## Computed formation energy, density and volume per atom of crystals of space group C2/c that contain sulfur

For 8 crystals of space group C2/c that contain sulfur we computed the formation energy, density and volume per atom at the MACE-MPA-0 level in MACE. The results are given in the following table. We list the mean atomic mass for reference. It is taken from the formula rather than computed.

```
crystal    formation energy (eV/atom)  mean atomic mass (u)  density (g/cm³)  volume per atom (Å³)
NaMgAlS3                       −1.064                  28.4              2.2                21.453
CsGaS2                         −1.077                  66.7              3.3                33.126
RbFeS2                         −0.782                  51.4              3.4                24.976
LiSbS2                         −0.684                  48.2              3.7                21.515
LaNbS4                         −1.353                  60.0              4.2                23.786
La2SO6                         −2.922                  45.1              5.4                13.950
Pb2TeS5                        −0.087                  87.8              5.7                25.738
SnPb2TeS2                      −0.422                 120.8              6.8                29.293
```

Broadly speaking, the crystals whose volume per atom is larger are also the ones whose mean atomic mass is higher. For NaMgAlS3 against La2SO6 it works the other way: the larger volume per atom belongs to NaMgAlS3 (21.453 Å³ against 13.950 Å³), but the mean atomic mass of NaMgAlS3 is lower (28.4 u against 45.1 u). The largest volume per atom in the table belongs to CsGaS2 (33.126 Å³), and the smallest to La2SO6 (13.950 Å³).